The table below lists the formation energy and minimum optical phonon frequency of 13 crystals of three elements, as calculated with MACE-MPA-0 in MACE.

| crystal | structure | formation energy (eV/atom) | min. optical phonon at Γ (cm⁻¹) |
|---|---|---|---|
| Mg3CdO4 | Pm | -2.336 | 84.10 |
| ScIn3O6 | R3 | -2.195 | 124.90 |
| Zr7HfN8 | C2/m | -1.756 | 100.34 |
| VMnSi2 | P2_1 | -0.442 | 132.62 |
| Ti2RuMo | P4/mmm | -0.428 | 135.75 |
| Co2NiSi2 | P3m1 | -0.392 | 147.31 |
| AlIn2As3 | I-4m2 | -0.305 | 56.53 |
| Pb4As2O | I4/mmm | -0.211 | -150.71 |
| AuPdSn8 | C222 | -0.162 | 27.56 |
| MgTi2Ga | I-4m2 | -0.109 | 97.07 |
| Al6CoAg | P-6m2 | -0.053 | -92.60 |
| Ni8AsC | P4/mmm | 0.566 | -230.66 |
| V3Ge4Sn | P-43m | 0.684 | -63.42 |

The formation energy ranges from -2.336 eV/atom for Mg3CdO4 to 0.684 eV/atom for V3Ge4Sn. In general, a higher minimum optical phonon frequency goes together with a lower formation energy. Not every pair follows this pattern. For Co2NiSi2 the minimum optical phonon frequency is 147.31 cm⁻¹ and for Mg3CdO4 it is 84.10 cm⁻¹, so Co2NiSi2 has the higher minimum optical phonon frequency, yet the formation energy of Co2NiSi2, -0.392 eV/atom, is higher than the -2.336 eV/atom of Mg3CdO4. A mean formation energy of -1.581 eV/atom is found for the 3 crystals that contain oxygen, compared with -0.240 eV/atom for the rest. A negative number in this phonon table stands for an imaginary frequency. It indicates that the crystal is not stable in the structure considered.